**Table of band gaps for crystals that contain tin**

In this experiment 11 crystals that contain tin were calculated with PBEsol+D3 in GPAW, and their band gaps are set out below. The structures used here come from an earlier relaxation carried out with PBEsol. Only the mean atomic mass is not a computed value. It is given by the formula of each crystal.

```
crystal,structure,mean atomic mass (u),band gap (eV)
SnSiO4,P2_12_12,35.13,2.5
SnP,I4mm,74.84,0.0
Si2GeSnC2,Cm,45.26,0.0
Ge2Sn3C,I-4m2,85.57,0.0
SiSnSe2S2,P1,61.48,1.6
AlCu6Sn,Pmm2,65.87,0.0
Cd4SiSnO8,P2/m,51.74,0.6
Al3InSn2O8,Cm,40.08,1.2
GeSnO4,I-4m2,42.56,1.0
Ge4Sn5PbC2,C2,92.94,0.0
SnSiO4,P2_1/c,35.13,1.9
```

The band gap and the mean atomic mass broadly run against each other: crystals whose band gap is larger mostly have a lower mean atomic mass. An exception is SiSnSe2S2: its band gap is larger than that of Si2GeSnC2 (1.6 eV against 0.0 eV), yet its mean atomic mass is higher (61.48 u against 45.26 u).